## How crystals of three elements differ in longitudinal speed of sound, formation energy, estimated Vickers hardness and Debye temperature

For 8 crystals of three elements, the longitudinal speed of sound, formation energy, estimated Vickers hardness and Debye temperature shown below come from calculations with MACE-MPA-0, run in MACE.

```
crystal	longitudinal speed of sound (km/s)	formation energy (eV/atom)	estimated Vickers hardness (GPa)	elastic Debye temperature (K)
InBSb2 (R3m)	3.15	0.3736	2.17	176.31
SiGeSn2 (P2_1/m)	3.93	0.0875	2.85	213.59
In2AsP (P3m1)	4.30	-0.2383	3.76	245.54
GaAlSb2 (F-43m)	4.26	-0.1675	3.88	249.47
Si2GeC (I-42d)	6.55	0.1999	5.86	428.60
B3SbP2 (Imm2)	7.17	-0.0250	9.46	527.25
AlB3P4 (P-43m)	8.03	-0.2251	8.24	612.42
Si3Ge3N8 (R3)	9.02	-0.5137	17.85	762.96
```

As a rule, longitudinal speed of sound and Debye temperature rise together in this table. The tendency has exceptions, among them In2AsP and GaAlSb2. Although the longitudinal speed of sound of In2AsP is higher, at 4.30 km/s against 4.26 km/s, its Debye temperature is lower: 245.54 K against 249.47 K. Looking at longitudinal speed of sound alone, Si3Ge3N8 leads with 9.02 km/s, and InBSb2 trails with 3.15 km/s.